**Crystals of three elements: maximum zone-centre phonon frequency without LO shift and density**

UPET calculations with PET-OMat-S supplied the maximum zone-centre phonon frequency without LO shift and density of the 9 crystals of three elements tabulated below.

```
crystal               max. phonon at Γ, no LO shift (cm⁻¹)  density (g/cm³)
SnAs2Se4 (I-4m2)                                     152.5            5.546
VMoSi (half-Heusler)                                 254.7            5.712
Al3Cu2Ru (P4/mmm)                                    386.8            6.378
Si4Ge5Sn (R3m)                                       390.9            4.220
ScNbSi2 (Pmn2_1)                                     402.6            4.840
MnRhS4 (P2_1/c)                                      405.8            5.528
KLiS2 (P3m1)                                         454.7            1.851
TaNbO4 (I4_1md)                                      714.8            7.669
MnWC2 (Amm2)                                         896.7           11.776
```

In this set, the maximum zone-centre phonon frequency without LO shift does not follow the density in any recognizable way.